## The densities of states near the Fermi level of crystals of space group C2/m

For 11 crystals of space group C2/m, the densities of states near the Fermi level given below were calculated with PBEsol using GPAW 26.7.0. The mean atomic mass is determined by the formula and is independent of the calculations.

| crystal | DOS within 0.2 eV of the Fermi level (states/eV per atom) | mean atomic mass (u) |
|---|---|---|
| Ba2Ca5 | 1.363 | 67.86 |
| Fe4Ni | 1.121 | 56.41 |
| Mn4FeNiB4 | 0.926 | 37.75 |
| InCo2CuO4 | 0.425 | 45.03 |
| TaW6 | 0.379 | 183.43 |
| Hf2Nb3C2N3 | 0.369 | 70.17 |
| In6CuAg | 0.368 | 107.54 |
| Al4Ag | 0.349 | 43.16 |
| ZrHfMo2C4 | 0.330 | 63.71 |
| TiTaC2 | 0.288 | 63.21 |
| ZnAuP3 | 0.247 | 71.05 |

Among the crystals listed, Ba2Ca5 has the highest density of states near the Fermi level, at 1.363 states/eV per atom, and ZnAuP3 the lowest density of states near the Fermi level, at 0.247 states/eV per atom. Knowing the density of states near the Fermi level of one of these crystals gives little indication of its mean atomic mass.

Whether all of these crystals can be prepared is not shown by such calculations, and several exist only in theory.